The formation energy and density given here for 16 crystals of two elements came from PET-OMat-S calculations run in UPET.

| crystal | structure | formation energy (eV/atom) | density (g/cm³) |
|---|---|---|---|
| MoB2 | R-3m | -0.442 | 7.1 |
| TaP | P-62m | -0.304 | 9.8 |
| Sn5C3 | P-43m | 0.919 | 6.2 |
| Al7In | P4/mmm | 0.081 | 3.5 |
| In2Pd | Immm | -0.272 | 9.1 |
| W4N3 | I4/mmm | -0.005 | 16.5 |
| Co3Ir | P-6m2 | 0.042 | 12.7 |
| Fe3Ni | P4/mmm | 0.030 | 8.1 |
| Fe3Co5 | Pmm2 | 0.047 | 9.6 |
| Zr3Cu | Cu3Au type | 0.032 | 7.0 |
| Ga4W | Immm | 0.255 | 8.8 |
| AlCu2 | P4/nmm | -0.064 | 6.3 |
| NiSi | P4/mmm | -0.289 | 6.4 |
| Rb3Bi | P6_3/mmc | -0.323 | 3.6 |
| MgP4 | P2_1/c | -0.331 | 2.5 |
| CuRu | CsCl type | 0.443 | 10.6 |

At the two ends of the range of density stood W4N3 with 16.5 g/cm³ and MgP4 with 2.5 g/cm³. Across these crystals, the density and the formation energy varied without any clear relation to each other.